The table lists longitudinal speed of sound, elastic constant C11 and volume per atom for 8 crystals of space group Fm-3m. All values were calculated with LDA in GPAW.

```
crystal,longitudinal speed of sound (km/s),C11 (GPa),volume per atom (Å³)
Tl2TeCl6,2.83,41,25.4
Rb2TeCl6,3.20,33,26.6
Cs2NaFeF6,4.22,85,15.3
NbAlPb2O6,6.11,317,11.6
Ba2ZrSnO6,6.67,322,13.9
Ba2NbAlO6,7.12,299,12.2
Ca2NbAlO6,8.85,372,10.9
KScTi2O6,9.23,405,11.0
```

Crystals with a higher elastic constant C11 mostly have a smaller volume per atom. One exception involves Ba2ZrSnO6 and NbAlPb2O6. Of the two, Ba2ZrSnO6 has the higher elastic constant C11, 322 GPa to 317 GPa. Its volume per atom, at 13.9 Å³, is larger than the 11.6 Å³ of NbAlPb2O6.

The volume per atom ranges from 10.9 Å³ for Ca2NbAlO6 to 26.6 Å³ for Rb2TeCl6. The mean volume per atom is 11.9 Å³ among the 5 crystals that contain oxygen. It is 22.4 Å³ among the others. Calculations with LDA usually underestimate volumes slightly. As a result, they overestimate densities slightly.